Here we consider 9 crystals of space group P3m1 that contain selenium and report their formation energy, density and mean nearest-neighbour distance, which were calculated at the PET-OMat-S level with UPET. Note that the mean atomic mass is determined by the composition, not by the calculations.

| crystal | formation energy (eV/atom) | mean atomic mass (u) | density (g/cm³) | mean nearest-neighbour distance (Å) |
|---|---|---|---|---|
| PtTeSe | -0.40 | 133.9 | 9.435 | 2.626 |
| Hg2Pb4SeS5 | -0.31 | 122.4 | 6.077 | 2.748 |
| Co2Pd2Te2SeS | -0.18 | 87.1 | 8.109 | 2.540 |
| Cd8SeS7 | -0.64 | 75.2 | 4.694 | 2.576 |
| FeCuSe2 | -0.10 | 69.3 | 5.390 | 2.372 |
| Mn2SeS | -0.44 | 55.2 | 3.776 | 2.474 |
| NaLiSeS | -0.84 | 35.2 | 2.740 | 2.568 |
| Mg8SeS7 | -1.40 | 31.1 | 2.194 | 2.472 |
| Li4SeS3 | -0.93 | 25.4 | 2.457 | 2.423 |

Of all entries, FeCuSe2 shows the highest formation energy and Mg8SeS7 the lowest. On the whole, the density is higher where the formation energy is higher, although the trend is not strict. An example of an exception is provided by FeCuSe2 and PtTeSe. The formation energy is higher for FeCuSe2 (-0.10 eV/atom) than for PtTeSe (-0.40 eV/atom), but the density is lower for FeCuSe2, at 5.390 g/cm³ against 9.435 g/cm³.